Worked example: density of states near the Fermi level and change in volume per atom of point defects in crystals that contain carbon

The table below lists the density of states near the Fermi level and change in volume per atom of 18 point defects in crystals that contain carbon, all calculated with PBEsol in VASP.

| crystal | crystal structure | defect | DOS within 0.4 eV of the Fermi level (states/eV per atom) | change in volume (%) |
|---|---|---|---|---|
| TaCrC2 | R-3m | 25% Mn | 0.514 | −0.48 |
| Ti2CO | R-3m | 12.5% Hf | 0.395 | 3.08 |
| ZrNb2CN2 | Immm | Sc-doped, cell of 30 atoms | 0.387 | −0.49 |
| HfNbC2 | P-6m2 | Si-doped, cell of 36 atoms | 0.379 | 2.83 |
| WSiC2 | P3m1 | Al-doped, cell of 32 atoms | 0.323 | 1.16 |
| Hf2InC | P6_3/mmc | 25% Ta | 0.316 | −3.33 |
| ZrNb3C4 | R-3m | P-doped, cell of 32 atoms | 0.309 | 2.76 |
| Zr5CN4 | R-3m | 5% Hf | 0.292 | −0.21 |
| Nb2W3C2N3 | P3m1 | 25% Hf | 0.283 | 0.89 |
| Nb4InC3 | P6_3/mmc | 16.7% Zn | 0.246 | −0.66 |
| ZrHf2CN2 | I4/mmm | Ti-doped, cell of 30 atoms | 0.232 | −1.40 |
| ZrHf2C3 | P2/m | 16.7% B | 0.221 | 1.74 |
| Si3GeC2 | I-4m2 | N-doped, cell of 30 atoms | 0.218 | −0.15 |
| Hf4C3N | Pm-3m | Sn-doped, cell of 32 atoms | 0.205 | 0.58 |
| HfTiC2 | C2/m | 25% Nb | 0.190 | 1.01 |
| SiGe2C | R3m | 25% Ga | 0.185 | 2.19 |
| Si2GeC | P3m1 | 25% B | 0.170 | 2.40 |
| ZrHfC2 | P4/mmm | Sc-doped, cell of 32 atoms | 0.159 | −0.25 |

We looked for a link between the density of states near the Fermi level and the change in volume per atom in this table and found none that is clear. No crystal in the table exceeds TaCrC2 with 25% Mn in density of states near the Fermi level (0.514 states/eV per atom), and none falls below Sc-doped ZrHfC2 (0.159 states/eV per atom).